We calculated the maximum atomic spin moments of 7 crystals that contain iron with SCAN. The calculations used VASP. The table gives the results. We used structures relaxed with PBE. Unlike the other columns, the mean atomic mass needs no calculation. The formula gives it.

\begin{tabular}{lrrr}
\hline
crystal & structure & mean atomic mass (u) & max. spin moment of an atom (μB) \\
\hline
Fe2O3 & R-3c & 31.94 & 2.7 \\
Fe2BiSbO6 & Cm & 53.84 & 4.1 \\
MnFe4 & I4/mmm & 55.66 & 3.0 \\
ScFePd & Imma & 69.07 & 2.9 \\
Fe5NiRh4 & P4/m & 74.96 & 3.4 \\
FeNi6Pt & Fm-3m & 75.39 & 3.3 \\
In2Fe3 & R-3m & 79.43 & 2.6 \\
\hline
\end{tabular}

We find no clear link between maximum atomic spin moment and mean atomic mass in these crystals. The largest maximum atomic spin moment in the table belongs to Fe2BiSbO6 (4.1 μB). The smallest maximum atomic spin moment belongs to In2Fe3 (2.6 μB).